Collected here are 9 crystals that contain zinc together with their shortest interatomic distance, width of the top valence band and band gap, as calculated in the unnamed code with PBEsol.

```
crystal	structure	shortest distance (Å)	top valence band width (eV)	band gap (eV)
Zn3InGaO6	R3m	1.899	0.6	1.0
Zn2SnO4	spinel	1.982	0.3	0.4
ZnF2	rutile	2.027	1.2	3.5
ZnSnN2	Pna2_1	2.035	1.2	0.1
ZnSiP2	chalcopyrite	2.255	1.3	1.2
ZnS	zinc blende	2.319	2.9	2.1
ZnSnP2	chalcopyrite	2.360	1.5	0.8
ZnSe	zinc blende	2.439	2.8	1.2
ZnTe	zinc blende	2.627	2.7	1.2
```

The shortest interatomic distance ranges from 1.899 Å for Zn3InGaO6 up to 2.627 Å for ZnTe. Crystals with a larger width of the top valence band tend to have a larger shortest interatomic distance as well. One exception is ZnS, which has a larger width of the top valence band than ZnTe (2.9 eV against 2.7 eV) but a smaller shortest interatomic distance (2.319 Å against 2.627 Å). Along the series ZnS 2.319 Å, ZnSe 2.439 Å, ZnTe 2.627 Å, in which a single element moves down its group, the shortest interatomic distance rises at each step.

As is usual for PBEsol, the calculated band gaps are likely to be somewhat smaller than the measured values.